For 8 crystals of space group C222, the lattice parameter a and lattice parameter b were computed at the revPBE level with SIESTA. The table gives the results.

```
crystal,a (Å),b (Å)
Ti2GeO6,5.72,9.79
AgPdSn8,6.74,12.00
Si2SnO6,5.28,9.59
HfSi2O6,5.24,9.91
HfNb2O6,5.91,10.71
AuPdSn8,6.72,11.94
CuPdSn8,6.60,11.95
Si2GeO6,5.20,9.12
```

- In most pairs of crystals, the one with the larger lattice parameter b also has the larger lattice parameter a.
- An exception appears between HfSi2O6 (lattice parameter b 9.91 Å, lattice parameter a 5.24 Å) and Ti2GeO6 (lattice parameter b 9.79 Å, lattice parameter a 5.72 Å). The lattice parameter b is larger for HfSi2O6, but its lattice parameter a is smaller.
- Crystals that contain palladium (3 in the table) reach a mean lattice parameter a of 6.69 Å, compared with 5.47 Å for the rest.